### Crystals of three elements: bulk modulus, minimum direct gap and minimum optical phonon frequency

Here you will find 9 crystals of three elements with their bulk modulus, minimum direct gap and minimum optical phonon frequency, each value calculated using PBE as implemented in SIESTA 5.4.2.

| crystal | structure | bulk modulus (GPa) | minimum direct gap (eV) | min. optical phonon at Γ (cm⁻¹) |
|---|---|---|---|---|
| Si4SnC5 | I-4m2 | 184.86 | 1.23 | 138.62 |
| TiSiC2 | R3m | 178.05 | 1.39 | 165.11 |
| MgHfO3 | R32 | 147.79 | 4.57 | 138.99 |
| LiRuN | P6_3mc | 99.97 | 0.96 | 49.39 |
| LiScF4 | R-3m | 69.87 | 5.85 | 109.57 |
| CdHgS2 | R3m | 52.57 | 0.30 | 33.50 |
| KYF4 | R-3m | 52.07 | 7.16 | 85.14 |
| GaTlF4 | I-4m2 | 19.01 | 4.53 | -59.56 |
| RbKH2 | R-3m | 13.00 | 3.08 | 64.19 |

As a rough rule in this set, the higher the minimum optical phonon frequency, the higher the bulk modulus, with some pairs breaking the pattern. KYF4 runs against this trend. Its minimum optical phonon frequency is higher than that of LiRuN (85.14 cm⁻¹ against 49.39 cm⁻¹), yet its bulk modulus is lower (52.07 GPa against 99.97 GPa). A mean bulk modulus of 46.98 GPa is found for the 3 crystals that contain fluorine, against 112.71 GPa for the remaining ones. The highest bulk modulus in the table belongs to Si4SnC5, at 184.86 GPa. At the other end, RbKH2 has the lowest bulk modulus, at 13.00 GPa. A word on the phonon frequencies listed here: any negative number marks an imaginary frequency, which tells us the structure is unstable in this form.